The table lists the densities of states near the Fermi level of 9 crystals of space group C2, as calculated with revTPSS in VASP 6.6.1. The structures used had been relaxed beforehand with r2SCAN. The mean atomic mass follows from the composition and is therefore not a calculated result.

| crystal | mean atomic mass (u) | DOS within 0.2 eV of the Fermi level (states/eV per atom) |
|---|---|---|
| Nb4AsP3 | 67 | 0.1 |
| TaAl2W3Mo2 | 122 | 0.3 |
| ZrTiSi3Ge | 49 | 0.4 |
| Ti5NbC2N2 | 38 | 0.6 |
| HfTi5C2N2 | 47 | 0.8 |
| ZrTi5C2N2 | 38 | 0.8 |
| RhRu | 102 | 1.0 |
| TaNb2Al2W3 | 122 | 1.0 |
| Ti2TaAl2W3 | 110 | 1.1 |

No clear relation between the mean atomic mass and the density of states near the Fermi level is apparent in this table. Among the crystals listed, Ti2TaAl2W3 has the highest density of states near the Fermi level, at 1.1 states/eV per atom, and Nb4AsP3 the lowest, at 0.1 states/eV per atom.